Calculated density and formation energy for crystals of three elements

We ran PET-OMAD-S calculations in UPET 0.3.1 for 13 crystals of three elements. The table shows the resulting density and formation energy.

| crystal | structure | density (g/cm³) | formation energy (eV/atom) |
|---|---|---|---|
| LiTiIr2 | Heusler | 13.8 | -0.6357 |
| CdZnS2 | I-42d | 4.6 | -0.7262 |
| Mg5CdS6 | C2/m | 3.3 | -1.3280 |
| WPb3S6 | Fm-3m | 6.6 | -0.0823 |
| Al2Cu5Pt | R-3m | 9.4 | -0.2823 |
| K5NaSb2 | P3m1 | 2.4 | -0.3936 |
| Sc4InN5 | R-3m | 5.3 | -1.6314 |
| LaAlP2 | P3m1 | 3.5 | -0.6134 |
| Cd2SeS | P-4m2 | 5.3 | -0.5942 |
| Be4Te3Se | P-43m | 5.0 | -0.4382 |
| Hf4AlC3 | P6_3/mmc | 11.2 | -0.8816 |
| Zn3Te2S | I4/mmm | 6.4 | -0.2455 |
| TiTaC2 | Pmm2 | 9.6 | -0.2181 |

LiTiIr2 has the highest density in the table, with 13.8 g/cm³. K5NaSb2 has the lowest density, with 2.4 g/cm³. Formation energy and density seem unrelated in this set of crystals. Neither follows the other in a clear way.